revPBE calculations in SIESTA gave the lattice parameter c and band gap listed here for 10 crystals of space group I4mm.

| crystal | c (Å) | band gap (eV) |
|---|---|---|
| TaNbO5 | 9.62 | 1.2 |
| YScInN3 | 14.25 | 0.7 |
| YScGaN3 | 14.27 | 0.5 |
| CoPdPt2Si2Ge2 | 10.14 | 0.0 |
| LuNiPtSi2 | 10.44 | 0.0 |
| TaNbSe5 | 11.95 | 0.0 |
| LaNiPtSi2 | 9.99 | 0.0 |
| VMoO5 | 8.96 | 0.0 |
| TaNbS5 | 11.37 | 0.0 |
| SrZnOsO4 | 12.86 | 0.0 |

In lattice parameter c, the table spanned 8.96 Å (VMoO5) to 14.27 Å (YScGaN3). The data gave no sign of a clear link between band gap and lattice parameter c. Of the crystals listed, 3 contain silicon. Their mean lattice parameter c was 10.19 Å, that of the others 11.90 Å. The calculations did not settle whether all of these crystals can be made, and some have never been made.